## Volume per atom, minimum optical phonon frequency and maximum zone-centre phonon frequency without LO shift across crystals of space group Fm-3m

For 18 crystals of space group Fm-3m, the table gives the volume per atom, minimum optical phonon frequency and maximum zone-centre phonon frequency without LO shift as calculated with SevenNet-0 in SevenNet.

| crystal | volume per atom (Å³) | min. optical phonon at Γ (cm⁻¹) | max. phonon at Γ, no LO shift (cm⁻¹) |
|---|---|---|---|
| TiTaSn2O6 | 12.966 | -134.2 | 814.4 |
| Sr2SnPbO6 | 14.860 | -188.0 | 743.7 |
| K3LaBr6 | 44.336 | -37.1 | 166.3 |
| Cs2CuAsBr6 | 32.082 | -92.8 | 160.0 |
| Ba2CoMoO6 | 13.847 | 98.2 | 734.3 |
| Cs3PBr6 | 42.193 | -29.1 | 230.5 |
| Tl2SeBr6 | 32.856 | -27.6 | 191.5 |
| BaSrZr2O6 | 15.104 | -131.2 | 804.2 |
| TiTaPb2O6 | 13.180 | -58.9 | 749.9 |
| Y2TiAlO6 | 11.010 | -277.4 | 809.7 |
| K3PBr6 | 37.065 | -39.2 | 262.3 |
| Ag2SiF6 | 13.639 | -98.7 | 684.5 |
| V3W | 14.139 | 130.3 | 187.8 |
| Ba2CeRuO6 | 15.427 | 37.5 | 681.6 |
| ZrTiSn2O6 | 13.473 | -200.7 | 825.6 |
| Rb3PBr6 | 39.257 | -35.0 | 238.5 |
| NaPb2Se6I | 29.242 | -95.4 | 248.5 |
| TaInSn2O6 | 14.040 | -199.7 | 838.4 |

The volume per atom ranges from 11.010 Å³ for Y2TiAlO6 to 44.336 Å³ for K3LaBr6. Crystals with a higher maximum zone-centre phonon frequency without LO shift tend to have a smaller volume per atom, although the trend is not strict. Compared with V3W, K3PBr6 has a higher maximum zone-centre phonon frequency without LO shift (262.3 cm⁻¹ against 187.8 cm⁻¹) but a larger volume per atom (37.065 Å³ against 14.139 Å³), contrary to the trend. The mean volume per atom is 37.965 Å³ among the 6 crystals that contain bromine and 15.077 Å³ among the others. Negative entries in the table denote imaginary phonon frequencies, which show that the structure is not stable in this form.